Calculated elastic constant C12, density and shear modulus of crystals of space group I4/mmm

We consider 12 crystals of space group I4/mmm. Their elastic constant C12, density and shear modulus were calculated at the SevenNet-0 level with SevenNet 0.13.0 and are listed in the table.

| crystal | C12 (GPa) | density (g/cm³) | shear modulus (GPa) |
|---|---|---|---|
| K2CaH4 | 9.19 | 1.47 | 13 |
| SrCaBi | 16.73 | 5.03 | 10 |
| Cs2Sr2BrCl5 | 20.61 | 3.01 | 10 |
| Mg2Ag | 46.29 | 4.36 | 15 |
| Ba3Sn2O7 | 57.54 | 6.54 | 57 |
| Sr2TiN2F2 | 61.38 | 4.56 | 41 |
| Bi2SeO2 | 71.67 | 9.21 | 24 |
| Cu4Ag5 | 72.13 | 9.54 | 25 |
| CaZn2O3 | 82.26 | 5.26 | 52 |
| CoNi2Ge6 | 91.40 | 7.26 | 18 |
| HfRu2Si2 | 124.98 | 9.31 | 15 |
| Hf2TaC3 | 252.76 | 13.21 | 145 |

Among these crystals, Hf2TaC3 has the highest density, 13.21 g/cm³, and K2CaH4 the lowest, 1.47 g/cm³. A higher density is mostly accompanied by a higher elastic constant C12 in this set, though not in every case. SrCaBi runs against this trend. Its density is higher than that of Mg2Ag (5.03 g/cm³ against 4.36 g/cm³), yet its elastic constant C12 is lower (16.73 GPa against 46.29 GPa). Taking only the 3 crystals that contain calcium, the mean density comes to 3.92 g/cm³. Over all other entries it is 7.44 g/cm³.